Calculations with VASP at the PBEsol level furnish the mean nearest-neighbour distance and surface energy of the 9 films with (010) faces that contain oxygen collected in the following table.

\begin{tabular}{lrrrr}
\hline
crystal & crystal structure & film & mean nearest-neighbour distance (Å) & surface energy (J/m²) \\
\hline
MgSnO2(010) & P2\_1/m & 3.6 Å & 2.00 & 0.776 \\
WMoO5(010) & Amm2 & 7.5 Å & 1.86 & 0.881 \\
TiIrO4(010) & Cmmm & 6.5 Å & 1.91 & 0.929 \\
Zn2SiO4(010) & Pbam & 9.4 Å & 1.83 & 0.994 \\
Li2ZnGeO4(010) & C2/m & 5.8 Å & 1.87 & 1.195 \\
LiCo2AgO4(010) & C2/m & 7.1 Å & 1.91 & 1.510 \\
Ir3RuO8(010) & Cmmm & 9.5 Å & 1.94 & 1.704 \\
Al2SiGeO7(010) & Cm & 11.8 Å & 1.72 & 1.748 \\
MgCd3O4(010) & Amm2 & 8.7 Å & 2.05 & 2.037 \\
\hline
\end{tabular}

One looks in vain here for a systematic link between the mean nearest-neighbour distance and the surface energy. Of the crystals in the table, MgCd3O4(010) has the largest mean nearest-neighbour distance, at 2.05 Å, and Al2SiGeO7(010) the smallest, at 1.72 Å.